Listed below are 12 crystals that contain indium with their mean nearest-neighbour distance, lattice thermal conductivity at 300 K and maximum zone-centre phonon frequency without LO shift, as obtained from PBEsol calculations in the unnamed plane-wave code.

\begin{tabular}{lrrr}
\hline
crystal & mean nearest-neighbour distance (Å) & lattice thermal conductivity at 300 K (W/(m K)) & max. phonon at Γ, no LO shift (cm⁻¹) \\
\hline
Al2GaInN4 (P3m1) & 1.932 & 83.12 & 781.2 \\
Al5InP6 (C222) & 2.382 & 26.20 & 442.3 \\
Al3In2As2P3 (R3m) & 2.428 & 18.72 & 438.8 \\
Al2In2SbP3 (Amm2) & 2.463 & 16.54 & 412.6 \\
Ga2In5P7 (R3m) & 2.467 & 26.37 & 362.8 \\
Al3GaInAs5 (R3m) & 2.468 & 18.71 & 374.2 \\
Al3Ga2InAs6 (P3m1) & 2.471 & 18.69 & 371.7 \\
AlGa2InAs4 (Amm2) & 2.474 & 18.61 & 348.2 \\
Al3InAs4 (Amm2) & 2.474 & 22.72 & 362.2 \\
Ga4In2Sb3As3 (P3m1) & 2.539 & 13.23 & 249.3 \\
AlGa2InSb4 (P3m1) & 2.677 & 11.60 & 309.4 \\
AlGaInSb3 (Imm2) & 2.690 & 12.43 & 314.4 \\
\hline
\end{tabular}

The maximum zone-centre phonon frequency without LO shift is highest for Al2GaInN4 (781.2 cm⁻¹) and lowest for Ga4In2Sb3As3 (249.3 cm⁻¹). Crystals with a larger mean nearest-neighbour distance tend to have a lower maximum zone-centre phonon frequency without LO shift. The tendency does not hold in every case. Compare AlGaInSb3 and Ga4In2Sb3As3: the former has the larger mean nearest-neighbour distance (2.690 Å against 2.539 Å), but its maximum zone-centre phonon frequency without LO shift is higher (314.4 cm⁻¹ against 249.3 cm⁻¹).